Listed here are 15 silicon vacancies, each with its gap between filled and empty levels and maximum atomic spin moment as calculated in GPAW at the HSE06@PBE level. Before these calculations, all structures were relaxed with PBE.

```
crystal	crystal structure	defect	gap between filled and empty levels (eV)	max. spin moment of an atom (μB)
SnSiO4	C222_1	Si vacancy, cell of 23 atoms	2.9	0.640
Lu2TaNbSi4O16	P-4m2	Si vacancy (site 1 of 3), cell of 23 atoms	2.6	0.632
In2Si2O7	C2/m	Si vacancy, cell of 32 atoms	2.0	0.618
SiGeO4	C222_1	Si vacancy, cell of 23 atoms	2.4	0.585
Si3GeO8	C2	Si vacancy (site 2 of 2), cell of 23 atoms	2.1	0.580
SiO2	Ima2	Si vacancy, cell of 35 atoms	1.0	0.545
Al2SiO5	P-1	Si vacancy (site 2 of 2), cell of 31 atoms	1.6	0.527
Zn2SiO4	I-42d	Si vacancy, cell of 27 atoms	2.0	0.479
LuTaSi2O8	I-4	Si vacancy (site 1 of 2), cell of 23 atoms	2.4	0.436
SiGeN2O	Cm	Si vacancy, cell of 29 atoms	1.8	0.393
Si2N2O	Cmc2_1	Si vacancy, cell of 29 atoms	1.3	0.365
Si3Ge3N8	Pm	Si vacancy (site 2 of 3), cell of 41 atoms	1.1	0.333
Mg2SiGeN4	Pc	Si vacancy, cell of 31 atoms	1.7	0.270
Ge2SiN4	I-42d	Si vacancy, cell of 27 atoms	1.3	0.261
Si2GeN4	Pm	Si vacancy (site 4 of 4), cell of 27 atoms	1.3	0.172
```

- Looking at the gap between filled and empty levels, the values span from 1.0 eV for the Si vacancy in SiO2 to 2.9 eV for the Si vacancy in SnSiO4.
- The maximum atomic spin moment and the gap between filled and empty levels broadly move together here, with a larger maximum atomic spin moment typically paired with a larger gap between filled and empty levels.
- The Si vacancy in SiO2 and the Si vacancy in Mg2SiGeN4 break the pattern: the Si vacancy in SiO2 has the larger maximum atomic spin moment of the two (0.545 μB versus 0.270 μB), and still its gap between filled and empty levels (1.0 eV) is smaller than that of the Si vacancy in Mg2SiGeN4 (1.7 eV).
- Taken as a group, the 6 crystals that contain nitrogen have a mean gap between filled and empty levels of 1.4 eV, the others one of 2.1 eV.